### Single layers that contain sulfur: calculated in-plane Young's modulus, band gap and mean nearest-neighbour distance

This table gathers calculated values of in-plane Young's modulus, band gap and mean nearest-neighbour distance for 13 single layers that contain sulfur. The calculations used PBEsol and were run in CP2K.

```
crystal   in-plane Young's modulus (N/m)  band gap (eV)  mean nearest-neighbour distance (Å)
Pb2SeS                                54            1.3                                2.758
ZrSn2S6                               56            0.7                                2.592
ZrHfSnS6                              67            0.6                                2.545
Al2TeS                                67            1.0                                2.505
SnS2                                  68            1.5                                2.612
ZrHf2S6                               84            1.1                                2.527
GeBi2S4                               86            0.0                                2.715
NbS2                                  94            0.0                                2.475
ReTeS                                 98            0.0                                2.507
VS2                                  101            0.0                                2.331
TaS2                                 104            0.0                                2.462
MoTeS                                108            1.0                                2.527
ReSeS                                132            0.0                                2.436
```

Crystals with a higher in-plane Young's modulus tend to have a smaller mean nearest-neighbour distance. An exception appears for GeBi2S4 and Al2TeS, where GeBi2S4 has the higher in-plane Young's modulus (86 N/m against 67 N/m) but a larger mean nearest-neighbour distance (2.715 Å against 2.505 Å). In this set, the in-plane Young's modulus spans 54 N/m (Pb2SeS) to 132 N/m (ReSeS).